## Densities of states near the Fermi level in crystals of space group Cmcm, computed values

Calculated values only: densities of states near the Fermi level of 7 crystals of space group Cmcm, obtained with VASP at the r2SCAN+rVV10 level. Before these calculations, all structures had been relaxed using PBEsol. Unlike the other columns, the mean atomic mass needs no calculation, only the formula.

```
crystal,DOS within 0.2 eV of the Fermi level (states/eV per atom),mean atomic mass (u)
SiH4,0.117,6.42
PbH4,0.156,42.25
AlMoB,0.208,44.58
AlNiRu,0.861,62.25
AlRhRu,0.946,76.99
ZrPt,0.382,143.15
MgBi2,0.484,147.42
```

- Broadly, where the density of states near the Fermi level is higher, the mean atomic mass is higher too.
- Compare AlNiRu with ZrPt. The density of states near the Fermi level of AlNiRu is 0.861 states/eV per atom, that of ZrPt 0.382 states/eV per atom, and yet the mean atomic mass of AlNiRu (62.25 u) is lower than that of ZrPt (143.15 u).
- Mean density of states near the Fermi level: 0.672 states/eV per atom for the 3 crystals that contain aluminium, 0.285 states/eV per atom for all others.
- Between SiH4 (0.117 states/eV per atom) and AlRhRu (0.946 states/eV per atom) lies the whole spread of density of states near the Fermi level in this table.